Using MACE-MPA-0 as implemented in MACE 0.3.16, we computed the surface energy and mean nearest-neighbour distance of 13 films with (110) faces that contain nickel, and the table shows them side by side.

```
crystal         crystal structure    film  surface energy (J/m²)  mean nearest-neighbour distance (Å)
Al4Ni(110)                   I4/m  13.0 Å                    0.5                               2.5022
In2Ni3Bi2(110)               C2/m   7.9 Å                    0.8                               2.6008
NiPtSiGe(110)              Pmc2_1   9.1 Å                    1.0                               2.3485
MgGaNi2(110)              Heusler   6.2 Å                    1.2                               2.5023
Al3NiCuIr(110)               P4mm   6.3 Å                    1.4                               2.5077
HfNiSn(110)          half-Heusler   8.6 Å                    1.6                               2.6038
VNiSi(110)           half-Heusler   5.8 Å                    1.9                               2.3187
TiNiSi(110)          half-Heusler   5.9 Å                    2.0                               2.3262
CoNiW2(110)                  Pmmm   4.3 Å                    2.3                               2.5048
NiPtRu2(110)                 P4mm   5.7 Å                    2.5                               2.5686
Fe2Ni3(110)                I4/mmm   7.1 Å                    2.5                               2.4452
Fe3NiB2(110)                 Fmm2   5.4 Å                    2.7                               2.0730
NiW(110)                   P4/mmm  11.3 Å                    3.0                               2.5897
```

No clear link between surface energy and mean nearest-neighbour distance emerges from these rows.